## Table of distance to the site's neighbours and substitution energy for cadmium-doped crystals

What follows is a table of distance to the site's neighbours and substitution energy for 20 cadmium-doped crystals, computed with PET-OMat-S in UPET.

```json
[
  {"crystal": "ScZnGaO4", "crystal structure": "R3m", "defect": "Cd-doped, cell of 28 atoms", "mean distance to neighbours (Å)": 2.31, "substitution energy (eV)": 7.5},
  {"crystal": "Al2O3", "crystal structure": "R-3", "defect": "Cd-doped, cell of 40 atoms", "mean distance to neighbours (Å)": 2.20, "substitution energy (eV)": 6.9},
  {"crystal": "GdBi2IO4", "crystal structure": "P4/mmm", "defect": "Cd-doped, cell of 32 atoms", "mean distance to neighbours (Å)": 2.47, "substitution energy (eV)": 6.9},
  {"crystal": "AlCuO2", "crystal structure": "R-3m", "defect": "Cd-doped, cell of 28 atoms", "mean distance to neighbours (Å)": 2.23, "substitution energy (eV)": 6.1},
  {"crystal": "Al2GaInO6", "crystal structure": "Cm", "defect": "Cd-doped, cell of 30 atoms", "mean distance to neighbours (Å)": 2.31, "substitution energy (eV)": 5.9},
  {"crystal": "Li2AlGaO4", "crystal structure": "C2/m", "defect": "Cd-doped, cell of 32 atoms", "mean distance to neighbours (Å)": 2.22, "substitution energy (eV)": 4.4},
  {"crystal": "ScGa2InO6", "crystal structure": "R3", "defect": "Cd-doped, cell of 40 atoms", "mean distance to neighbours (Å)": 2.27, "substitution energy (eV)": 3.4},
  {"crystal": "Al3Ga2In3N8", "crystal structure": "P3m1", "defect": "Cd-doped, cell of 48 atoms", "mean distance to neighbours (Å)": 2.25, "substitution energy (eV)": 2.6},
  {"crystal": "AlPt3", "crystal structure": "I4/mcm", "defect": "Cd-doped, cell of 32 atoms", "mean distance to neighbours (Å)": 2.85, "substitution energy (eV)": 2.2},
  {"crystal": "NaTiCu3Se4", "crystal structure": "P-43m", "defect": "Cd-doped, cell of 36 atoms", "mean distance to neighbours (Å)": 2.65, "substitution energy (eV)": 2.1},
  {"crystal": "ThIr", "crystal structure": "Cmcm", "defect": "Cd-doped, cell of 24 atoms", "mean distance to neighbours (Å)": 3.15, "substitution energy (eV)": 1.9},
  {"crystal": "Li2AuP", "crystal structure": "P6_3/mmc", "defect": "Cd-doped, cell of 32 atoms", "mean distance to neighbours (Å)": 2.89, "substitution energy (eV)": 1.6},
  {"crystal": "Al4CuIr", "crystal structure": "I422", "defect": "Cd-doped, cell of 24 atoms", "mean distance to neighbours (Å)": 3.09, "substitution energy (eV)": 0.8},
  {"crystal": "AlGa2InSb4", "crystal structure": "Pmm2", "defect": "Cd-doped, cell of 32 atoms", "mean distance to neighbours (Å)": 2.81, "substitution energy (eV)": 0.4},
  {"crystal": "Au2P3", "crystal structure": "C2/m", "defect": "Cd-doped, cell of 30 atoms", "mean distance to neighbours (Å)": 2.51, "substitution energy (eV)": 0.3},
  {"crystal": "CaAl2", "crystal structure": "cubic Laves", "defect": "Cd-doped, cell of 48 atoms", "mean distance to neighbours (Å)": 2.89, "substitution energy (eV)": 0.2},
  {"crystal": "AlAg6Sn", "crystal structure": "Pmm2", "defect": "Cd-doped, cell of 32 atoms", "mean distance to neighbours (Å)": 2.99, "substitution energy (eV)": 0.1},
  {"crystal": "NbAu3Te4", "crystal structure": "P-43m", "defect": "Cd-doped, cell of 32 atoms", "mean distance to neighbours (Å)": 2.83, "substitution energy (eV)": 0.0},
  {"crystal": "Zr3Ag", "crystal structure": "P4/mmm", "defect": "Cd-doped, −1% biaxial strain in the (001) plane, cell of 32 atoms", "mean distance to neighbours (Å)": 3.11, "substitution energy (eV)": -0.3},
  {"crystal": "Au", "crystal structure": "hcp", "defect": "Cd-doped, cell of 36 atoms", "mean distance to neighbours (Å)": 2.95, "substitution energy (eV)": -0.7}
]
```

Cd-doped ScZnGaO4 has the highest substitution energy in the table, at 7.5 eV. The lowest substitution energy belongs to Cd-doped Au, at −0.7 eV. As a rough guide, the crystals whose distance to the site's neighbours is larger are mostly the ones whose substitution energy is lower. The tendency does not hold for Cd-doped ThIr and Cd-doped NbAu3Te4. Although Cd-doped ThIr has a larger distance to the site's neighbours (3.15 Å against 2.83 Å), its substitution energy (1.9 eV) is higher than that of Cd-doped NbAu3Te4 (0.0 eV). Likewise, Cd-doped ScZnGaO4 has a larger distance to the site's neighbours than Cd-doped Li2AlGaO4 (2.31 Å and 2.22 Å), but the substitution energy of Cd-doped ScZnGaO4 is higher than that of Cd-doped Li2AlGaO4, with 7.5 eV against 4.4 eV. The distance to the site's neighbours is almost identical for Cd-doped AlCuO2 and Cd-doped Al3Ga2In3N8, at 2.23 Å and 2.25 Å. Their substitution energy is not: 6.1 eV for Cd-doped AlCuO2 and 2.6 eV for Cd-doped Al3Ga2In3N8. These are neutral defects, with energies given for exchange of atoms with the pure elements.